Calculated band gaps of crystals of space group R3m that contain oxygen

I ran LDA calculations in VASP 6.6.1 for 10 crystals of space group R3m that contain oxygen, and the table gives the resulting band gaps. The crystal structures had been relaxed with r2SCAN before these calculations. Note that the mean atomic mass column comes from the chemical formula, not from the calculations.

```
crystal	mean atomic mass (u)	band gap (eV)
Al2O3	20.4	4.212
ScGe3H3O6	27.8	1.845
TiCuO2	35.9	0.000
ZnO	40.7	0.716
InGaZnO4	44.8	1.183
KLiTa2O6	50.4	1.966
CdSnO3	55.8	0.000
KLiBi2O6	56.0	0.000
CdO	64.2	0.000
HgO	108.3	0.000
```

Crystals with a larger band gap tend to have a lower mean atomic mass, although the trend is not strict. An exception is KLiTa2O6: its band gap (1.966 eV) is larger than that of TiCuO2 (0.000 eV), yet its mean atomic mass (50.4 u) is higher than that of TiCuO2 (35.9 u).